## Minimum direct gap, maximum zone-centre phonon frequency without LO shift and electronic permittivity for a set of crystals that contain sodium

Calculations with PBE in ABINIT provided the minimum direct gap, maximum zone-centre phonon frequency without LO shift and electronic permittivity of 6 crystals that contain sodium, which are summarized in the table below. The mean atomic mass listed in the table is not a calculated result. It follows directly from the chemical formula.

| crystal | minimum direct gap (eV) | mean atomic mass (u) | max. phonon at Γ, no LO shift (cm⁻¹) | electronic relative permittivity |
|---|---|---|---|---|
| NaZnF3 (cubic perovskite) | 5.2 | 29 | 440.13 | 2.2 |
| Na6BrCl5 (Cmmm) | 4.8 | 33 | 196.18 | 2.6 |
| NaLiBrCl (R3m) | 4.5 | 36 | 287.28 | 2.9 |
| NaBr (zinc blende) | 4.1 | 51 | 152.60 | 2.3 |
| Na3I2Cl (P-3m1) | 3.3 | 60 | 184.98 | 3.1 |
| NaLiS (half-Heusler) | 3.0 | 21 | 256.81 | 3.6 |

The highest maximum zone-centre phonon frequency without LO shift in the table belongs to NaZnF3, at 440.13 cm⁻¹, and the lowest to NaBr, at 152.60 cm⁻¹. The maximum zone-centre phonon frequency without LO shift and the mean atomic mass tend to move in opposite directions: a higher maximum zone-centre phonon frequency without LO shift usually comes with a lower mean atomic mass. Not every pair follows the rule. For NaZnF3 the maximum zone-centre phonon frequency without LO shift is 440.13 cm⁻¹ and for NaLiS it is 256.81 cm⁻¹, yet the mean atomic mass of NaZnF3 (29 u) is higher than that of NaLiS (21 u).